This table holds density of states near the Fermi level, distance to the site's neighbours and change in volume per atom for 12 point defects in crystals that contain titanium. The values come from HSE06 calculations run in the unnamed code.

| crystal | crystal structure | defect | DOS within 0.4 eV of the Fermi level (states/eV per atom) | mean distance to neighbours (Å) | change in volume (%) |
|---|---|---|---|---|---|
| TiRu | CsCl type | Mo-doped, cell of 32 atoms | 0.24 | 2.6440 | -0.090 |
| TiN | rock salt | Ni-doped, cell of 32 atoms | 0.30 | 2.1180 | -0.024 |
| Ti5Se4 | I4/m | Br-doped, cell of 27 atoms | 0.51 | 2.6558 | -0.017 |
| Ti2O | CdI2 type | 5.56% N | 0.25 | 2.0874 | 0.045 |
| Ti3AlC | Pm-3m | Nb-doped, cell of 40 atoms | 0.46 | 2.1484 | 0.389 |
| TiC | rock salt | Nb-doped, cell of 54 atoms | 0.11 | 2.1755 | 0.435 |
| TiCo2 | cubic Laves | Nb-doped, cell of 24 atoms | 0.91 | 2.7618 | 0.613 |
| Zr3Ti3SiGe2 | P-62m | Sb-doped, cell of 54 atoms | 0.44 | 2.8700 | 0.723 |
| Ti3Pd5 | P4/mmm | Hf-doped, cell of 32 atoms | 0.45 | 2.9577 | 1.104 |
| TiAl3 | Cu3Au type | Zr-doped, cell of 32 atoms | 0.43 | 2.8503 | 1.312 |
| TiSi | Pnma | Sb-doped, cell of 32 atoms | 0.33 | 2.7650 | 2.880 |
| Ti2GaC | P6_3/mmc | 25% Si | 0.36 | 2.7042 | 4.764 |

The largest change in volume per atom in the table belongs to Ti2GaC with 25% Si, at 4.764 %. At the other end is Mo-doped TiRu, with -0.090 %. Crystals with a larger distance to the site's neighbours mostly have a larger change in volume per atom as well. An exception appears with Sb-doped Zr3Ti3SiGe2 (distance to the site's neighbours 2.8700 Å, change in volume per atom 0.723 %) and Ti2GaC with 25% Si (distance to the site's neighbours 2.7042 Å, change in volume per atom 4.764 %): the crystal with the larger distance to the site's neighbours, Sb-doped Zr3Ti3SiGe2, has the smaller change in volume per atom.